For 16 crystals with the zinc-blende structure, lattice parameter a and transverse speed of sound were computed using SevenNet-0 in SevenNet, and the results are collected below. Mean atomic masses come from the formulas, not from the calculations.

| crystal | a (Å) | mean atomic mass (u) | transverse speed of sound (km/s) |
|---|---|---|---|
| MgO | 4.62 | 20.2 | 4.1 |
| AlAs | 5.73 | 51.0 | 3.1 |
| InN | 5.06 | 64.4 | 2.7 |
| InP | 5.96 | 72.9 | 2.6 |
| ZnO | 4.63 | 40.7 | 2.6 |
| MgSe | 6.00 | 51.6 | 2.5 |
| LiCl | 5.53 | 21.2 | 2.1 |
| BeTe | 5.67 | 68.3 | 1.8 |
| MgTe | 6.51 | 76.0 | 1.8 |
| InAs | 6.19 | 94.9 | 1.8 |
| ZnTe | 6.18 | 96.5 | 1.7 |
| TiC | 4.75 | 29.9 | 1.7 |
| CuSe | 5.50 | 71.3 | 1.6 |
| CdSe | 6.21 | 95.7 | 1.6 |
| InSb | 6.63 | 118.3 | 1.5 |
| InBi | 6.85 | 161.9 | 1.2 |

- In general, the transverse speed of sound falls as the mean atomic mass rises, with a few departures.
- Not every pair fits. InP has 72.9 u for the mean atomic mass and TiC has 29.9 u, but the transverse speed of sound of InP (2.6 km/s) is higher than that of TiC (1.7 km/s).
- The 3 crystals that contain magnesium have a mean transverse speed of sound of 2.8 km/s. The others average 2.0 km/s.
- At 4.1 km/s, the transverse speed of sound of MgO is the highest in the set, while InBi sits at the bottom with 1.2 km/s.